# Table of surface energy and band gap for films that contain cadmium

The table lists surface energy and band gap for 14 films that contain cadmium, calculated with PBEsol in GPAW.

| crystal | crystal structure | film | surface energy (J/m²) | band gap (eV) |
|---|---|---|---|---|
| Al2CdPt(10-10) | P-3m1 | 10.7 Å | 0.992 | 0.00 |
| InCd(110) | P4/nmm | 8.9 Å | 0.550 | 0.00 |
| CaCd2As2(11-20) | P-3m1 | 6.6 Å | 0.762 | 0.19 |
| SrCd2As2(0001) | P-3m1 | 22.0 Å | 0.518 | 0.21 |
| Ba2CdAs2(100) | Cmc2_1 | 9.1 Å | 0.793 | 0.53 |
| Cd3TeSe2(11-20) | P3m1 | 8.8 Å | 0.285 | 1.30 |
| MgZn2CdO4(11-20) | P3m1 | 6.6 Å | 0.971 | 1.45 |
| Na2CdSnSe4(010) | C2/m | 8.0 Å | 0.258 | 1.51 |
| CdTe(110) | zinc blende | 6.9 Å | 0.299 | 1.52 |
| MgCd2HgSe4(010) | Cm | 6.4 Å | 0.371 | 1.52 |
| ZnCd3Se2S2(010) | Cm | 10.3 Å | 0.350 | 1.66 |
| CdPb2S3(100) | Immm | 4.0 Å | 0.271 | 1.85 |
| Zn2CdS3(110) | Cmc2_1 | 11.7 Å | 0.453 | 2.11 |
| Cd3Br4F2(100) | I4/mmm | 7.9 Å | 0.100 | 2.32 |

A higher surface energy tends to go with a smaller band gap in this set. Counterexample: Zn2CdS3(110), surface energy 0.453 J/m², band gap 2.11 eV, against Na2CdSnSe4(010), surface energy 0.258 J/m², band gap 1.51 eV. The surface energy is higher for Zn2CdS3(110), the band gap larger. MgZn2CdO4(11-20) is another exception. Its surface energy is higher than that of InCd(110) (0.971 J/m² against 0.550 J/m²), yet its band gap is larger than that of InCd(110) (1.45 eV against 0.00 eV).